Listed here are 7 crystals of space group P3m1 that contain phosphorus together with their volume per atom and density, which were obtained from PET-MAD-S 1.6 calculations in UPET 0.3.1. The mean atomic mass is not a calculated result but follows directly from the chemical formula.

<table>
<tr><th>crystal</th><th>volume per atom (Å³)</th><th>mean atomic mass (u)</th><th>density (g/cm³)</th></tr>
<tr><td>GaIn2SbP2</td><td>26.623</td><td>80.51</td><td>5.0</td></tr>
<tr><td>AlGaIn2As3P</td><td>24.947</td><td>72.76</td><td>4.8</td></tr>
<tr><td>AlInAsP</td><td>24.283</td><td>61.92</td><td>4.2</td></tr>
<tr><td>AlGaIn2P4</td><td>23.011</td><td>56.28</td><td>4.1</td></tr>
<tr><td>MgCd2AsP</td><td>21.526</td><td>71.00</td><td>5.5</td></tr>
<tr><td>Al5GaP6</td><td>20.540</td><td>32.54</td><td>2.6</td></tr>
<tr><td>GaBPN</td><td>11.780</td><td>31.38</td><td>4.4</td></tr>
</table>

There is a general tendency for the mean atomic mass to be higher where the volume per atom is larger. This does not hold for AlInAsP compared with MgCd2AsP. With a larger volume per atom, 24.283 Å³ versus 21.526 Å³, AlInAsP nonetheless has a lower mean atomic mass, 61.92 u versus 71.00 u. A mean volume per atom of 24.716 Å³ is found for the 4 entries that contain indium, while the remaining entries give 17.949 Å³.